Calculated electron affinity, ionisation energy and minimum direct gap of sheets that contain tellurium

This table collects calculated electron affinity, ionisation energy and minimum direct gap for 10 sheets that contain tellurium. The calculations were carried out in GPAW with PBEsol. All structures had first been relaxed with PBE, and these relaxed structures were then used for the calculations.

```
crystal        electron affinity (eV)  ionisation energy (eV)  minimum direct gap (eV)
In2BiSbTe6                       5.18                     5.3                     0.32
GeBiSbTe4                        4.33                     5.1                     0.53
ZrHfSiGeTe8                      3.91                     4.6                     0.75
Bi2Sb2Te3SeS2                    4.70                     5.3                     0.85
BiSb3Te6                         4.52                     5.2                     0.93
BiSb3Te4Se2                      4.56                     5.2                     0.94
ZnBi2Te4                         4.53                     5.1                     1.00
Bi4Te3Se3                        4.89                     5.7                     1.19
PbBi2Te4                         4.55                     5.5                     1.21
WMoTe2Se2                        3.75                     5.0                     1.23
```

No clear trend links the electron affinity to the minimum direct gap in this set of results. If the table is split into the 5 crystals that contain antimony and the remainder, the mean minimum direct gap is 0.71 eV for the first group and 1.08 eV for the second. Of the crystals in the table, WMoTe2Se2 has the largest minimum direct gap (1.23 eV) and In2BiSbTe6 has the smallest minimum direct gap (0.32 eV).